### Computed maximum atomic spin moments, crystals that contain sulfur

VASP 6.6.1 was used with HSE06 to calculate the maximum atomic spin moments of the 8 crystals that contain sulfur tabulated below. The crystal structures had been relaxed beforehand with PBE+D3(BJ), not with the method used for these calculations. Mean atomic masses are included for reference and are derived from the formulae, not from the calculations.

\begin{tabular}{lrr}
\hline
crystal & max. spin moment of an atom (μB) & mean atomic mass (u) \\
\hline
PrBiS2Cl2 (P4mm) & 1.91 & 81 \\
NbVSn2S8 (P2/m) & 1.81 & 53 \\
VWS4 (P-6m2) & 1.13 & 61 \\
HfVS4 (P-3m1) & 1.25 & 60 \\
NiPS3 (C2/m) & 1.46 & 37 \\
VSnSeS3 (P3m1) & 1.25 & 57 \\
V3WSe4S4 (P-6m2) & 1.23 & 65 \\
ZrVS4 (P-3m1) & 1.25 & 45 \\
\hline
\end{tabular}

The mean atomic mass of a crystal here gives little indication of its maximum atomic spin moment. Of the crystals listed, VWS4 has the smallest maximum atomic spin moment (1.13 μB) and PrBiS2Cl2 the largest (1.91 μB).